Crystals of space group Imma and their calculated formation energy and mean nearest-neighbour distance

For 12 crystals of space group Imma we calculated the formation energy and mean nearest-neighbour distance with PBEsol, using the unnamed plane-wave code, and the results are collected in the table below.

| crystal | formation energy (eV/atom) | mean nearest-neighbour distance (Å) |
|---|---|---|
| VMoN | -0.735 | 1.997 |
| LiTaTeO6 | -1.883 | 1.998 |
| Nb2ZnCdO7 | -2.110 | 2.015 |
| LiBiTeO6 | -1.047 | 2.018 |
| ZnCdSb2O7 | -1.364 | 2.021 |
| TiCoCu | -0.162 | 2.474 |
| YCoNi | -0.301 | 2.609 |
| ScAlGa | -0.553 | 2.773 |
| InAg | 0.015 | 2.822 |
| SrAg2 | -0.273 | 2.940 |
| GeSnTe2 | -0.171 | 3.015 |
| LaIn2 | -0.557 | 3.063 |

On the whole, crystals with a higher formation energy also tend to have a larger mean nearest-neighbour distance, although the trend is not without exceptions. TiCoCu and LaIn2 run against this tendency. Although the formation energy of TiCoCu is higher, -0.162 eV/atom as against -0.557 eV/atom, its mean nearest-neighbour distance (2.474 Å) is smaller than that of LaIn2 (3.063 Å). LaIn2 stands out with the largest mean nearest-neighbour distance, 3.063 Å, whereas the smallest value, 1.997 Å, is found for VMoN.